### Crystals that contain iron: bulk modulus, minimum optical phonon frequency and Debye temperature

We consider here 15 crystals that contain iron, whose bulk modulus, minimum optical phonon frequency and Debye temperature were computed with PET-OMAD-S in UPET 0.3.1 and are listed in the table that follows.

| crystal | structure | bulk modulus (GPa) | min. optical phonon at Γ (cm⁻¹) | elastic Debye temperature (K) |
|---|---|---|---|---|
| FeW2B2 | Immm | 323.0 | 172.34 | 548 |
| VAlFe2 | Heusler | 222.7 | 243.26 | 635 |
| FeSi | P2_13 | 213.3 | 198.68 | 665 |
| ZrFe2Si2 | I4/mmm | 182.0 | 157.40 | 504 |
| FeS2 | Pnnm | 163.2 | 199.36 | 695 |
| NbFeBi | half-Heusler | 156.7 | 182.08 | 294 |
| NbFeSb | half-Heusler | 153.2 | 203.08 | 368 |
| FeAs2 | Pnnm | 142.3 | 117.16 | 466 |
| FeSe2 | Pnnm | 126.7 | 140.55 | 456 |
| Zr2Fe | I4/mcm | 117.0 | 95.92 | 237 |
| FeTe2 | Pa-3 | 109.2 | 94.32 | 365 |
| FeTe2 | Pnnm | 102.9 | 102.63 | 339 |
| Sc2Fe | I4/mcm | 87.6 | −84.58 | 282 |
| BaFe2P2 | I4/mmm | 78.2 | 99.94 | 383 |
| BaFe2As2 | I4/mmm | 76.3 | 95.65 | 297 |

On the whole, crystals with a higher minimum optical phonon frequency also have a higher bulk modulus, though the tendency is not without exceptions. Compare NbFeSb with FeW2B2. With 203.08 cm⁻¹ against 172.34 cm⁻¹, NbFeSb has a higher minimum optical phonon frequency, yet its bulk modulus of 153.2 GPa is lower than the 323.0 GPa of FeW2B2. The minimum optical phonon frequency is highest for VAlFe2, with 243.26 cm⁻¹, and lowest for Sc2Fe, with −84.58 cm⁻¹. As is customary, imaginary phonon frequencies appear in the table as negative numbers. Any such value indicates that the structure in question is not stable as it stands.